**Computed maximum shift of a host atom and outward shift of the neighbours of arsenic vacancies**

For 9 arsenic vacancies, we calculated maximum shift of a host atom and outward shift of the neighbours with PBE as implemented in VASP, and the results are collected below.

```
crystal      crystal structure                                       defect  max. shift of a host atom (Å)  mean outward shift of neighbours (Å)
Al3Ga2SbAs4                R3m   As vacancy (site 1 of 4), cell of 29 atoms                           0.38                                -0.299
In4AsN3                  P-43m                 As vacancy, cell of 31 atoms                           0.25                                -0.254
Al3Ga2As3P2                 Cm   As vacancy (site 2 of 3), cell of 29 atoms                           0.28                                -0.240
Al5In2As6P                  Cm   As vacancy (site 4 of 6), cell of 27 atoms                           1.06                                -0.198
In4Sb2AsP                   Pm                 As vacancy, cell of 31 atoms                           1.03                                -0.145
Ga2In2As3P                Pmm2   As vacancy (site 1 of 3), cell of 31 atoms                           0.57                                -0.091
AlInSbAs                  Pmm2                 As vacancy, cell of 31 atoms                           0.62                                -0.089
Nb2AsP                      Cm   As vacancy (site 2 of 3), cell of 35 atoms                           0.06                                -0.004
Sb2As2Te5Se                 Cm  As vacancy (next to 6 Te), cell of 29 atoms                           0.38                                 0.181
```

Of all entries, the As vacancy in Sb2As2Te5Se has the largest outward shift of the neighbours, at 0.181 Å, and the As vacancy in Al3Ga2SbAs4 the smallest, at -0.299 Å. In this table, the outward shift of the neighbours and the maximum shift of a host atom show no clear relation to each other. A mean outward shift of the neighbours of -0.206 Å holds for the 4 crystals that contain aluminium, while the rest average -0.063 Å.